# Crystals of space group Fmmm: formation energy and mean nearest-neighbour distance

We calculate the formation energy and mean nearest-neighbour distance of 12 crystals of space group Fmmm. We use PET-OMat-S and run the calculations in UPET. The table below shows the results.

| crystal | formation energy (eV/atom) | mean nearest-neighbour distance (Å) |
|---|---|---|
| CoW2 | 0.09 | 2.554 |
| Mn2Cr | 0.05 | 2.429 |
| TaNb4 | 0.00 | 2.848 |
| Fe2Co | -0.01 | 2.447 |
| Ta2W | -0.03 | 2.774 |
| Ta2W3 | -0.04 | 2.762 |
| Mn2Fe3Ni7 | -0.05 | 2.498 |
| CoNi3Au2Sn2 | -0.05 | 2.697 |
| MgAl3B8 | -0.07 | 1.955 |
| Nb3Al7Ni2 | -0.23 | 2.674 |
| ScCoSi | -0.38 | 2.486 |
| CaBiI | -0.86 | 3.133 |

In this table the mean nearest-neighbour distance and the formation energy show no clear relation.